Scope: 17 crystals of space group P6_3mc. Quantities: mean nearest-neighbour distance, density and band gap. Method: r2SCAN, run in GPAW 26.7.0.

| crystal | mean nearest-neighbour distance (Å) | density (g/cm³) | band gap (eV) |
|---|---|---|---|
| MgS | 2.45 | 2.06 | 4.1 |
| NaMgSb | 2.90 | 2.90 | 1.3 |
| Na6ZnSe4 | 2.70 | 3.23 | 2.3 |
| HfGeO4 | 1.77 | 3.43 | 5.2 |
| SiGe | 2.40 | 3.90 | 0.6 |
| TiC | 2.04 | 4.18 | 0.0 |
| RbCdBr3 | 2.99 | 4.29 | 3.4 |
| RbCdI3 | 3.23 | 4.49 | 2.4 |
| CsTaS3 | 2.59 | 4.75 | 0.7 |
| ZnCdSe2 | 2.50 | 5.45 | 1.2 |
| Ge3C | 2.13 | 5.56 | 0.0 |
| GeC | 1.98 | 5.88 | 2.5 |
| Hg2TeS | 2.64 | 7.56 | 0.0 |
| ScAuC | 2.32 | 9.21 | 0.5 |
| LuCuSn | 2.73 | 9.68 | 0.0 |
| LuAuGe | 2.73 | 12.31 | 0.0 |
| ZrHfRe4 | 2.74 | 16.34 | 0.0 |

The extremes of density are 16.34 g/cm³ for ZrHfRe4 and 2.06 g/cm³ for MgS. The band gap and the density tend to move in opposite directions. Where the band gap is larger, the density is mostly lower. Compare GeC and SiGe. The band gap is 2.5 eV for GeC and 0.6 eV for SiGe, and the density is 5.88 g/cm³ for GeC and 3.90 g/cm³ for SiGe. The crystal with the larger band gap thus has the higher density, against the tendency.